For this exercise, the band gap, mean nearest-neighbour distance and surface energy of 7 films with (110) faces were calculated with PBE+D4, using CP2K 2026.2, and collected in the table below.

| crystal | crystal structure | film | band gap (eV) | mean nearest-neighbour distance (Å) | surface energy (J/m²) |
|---|---|---|---|---|---|
| KCl(110) | CsCl type | 10.9 Å | 4.228 | 3.257 | 0.27 |
| TeSe(110) | P4/mmm | 11.6 Å | 0.000 | 2.891 | 0.36 |
| SrCaSbI(110) | P4/mmm | 16.5 Å | 0.255 | 3.181 | 0.37 |
| CaSO4(110) | F-43m | 9.0 Å | 3.918 | 1.605 | 0.43 |
| CdSe(110) | zinc blende | 8.7 Å | 1.414 | 2.619 | 0.44 |
| CuSe(110) | zinc blende | 3.8 Å | 0.000 | 2.307 | 0.67 |
| GaP(110) | zinc blende | 9.6 Å | 1.026 | 2.343 | 1.10 |

In this set, the surface energy ranged from 0.27 J/m² for KCl(110) to 1.10 J/m² for GaP(110). Crystals with a larger mean nearest-neighbour distance mostly had a lower surface energy, though the tendency was not strict. For GaP(110) compared with CaSO4(110), the tendency was reversed. The mean nearest-neighbour distance was 2.343 Å against 1.605 Å, while the surface energy was 1.10 J/m² against 0.43 J/m², so GaP(110) had the larger mean nearest-neighbour distance and still the higher surface energy. A useful comparison was that of CuSe(110) with GaP(110). Their mean nearest-neighbour distances of 2.307 Å and 2.343 Å were almost equal, while their surface energies of 0.67 J/m² and 1.10 J/m² were not.